Calculated density of states near the Fermi level and net spin moment per atom for crystals of space group P2/m

Below you'll find density of states near the Fermi level and net spin moment per atom of 13 crystals of space group P2/m, as calculated with PBEsol in FLEUR.

```
crystal,DOS within 0.2 eV of the Fermi level (states/eV per atom),net moment per atom (μB)
Fe7Co,0.900,2.2
MnFe3NiPt3,0.754,1.7
FeCoNiPd,0.915,1.4
Fe3NiPt3Ir,0.767,1.3
FeNi2,0.912,1.3
FeNi3,1.094,1.1
Co2Cu,1.105,1.1
FeNiPt2,0.935,1.1
MnFeCoNi,1.367,1.0
Cr2CuS4,0.516,0.7
CoCuAg2,0.913,0.4
NiCu,0.985,0.2
MnCr3Se4,0.746,0.1
```

For MnCr3Se4 the net spin moment per atom is 0.1 μB, the smallest in the set, whereas Fe7Co reaches 2.2 μB, the largest. No clear trend links density of states near the Fermi level to net spin moment per atom in this set. The density of states near the Fermi level of FeCoNiPd (0.915 states/eV per atom) is close to that of CoCuAg2 (0.913 states/eV per atom). Their net spin moment per atom, however, is 1.4 μB and 0.4 μB respectively. Splitting the table, the 8 crystals that contain iron average 1.4 μB in net spin moment per atom, and the others 0.5 μB. As with any calculation of this kind, it is not clear from these results whether all of these crystals can be made. Some have never been made.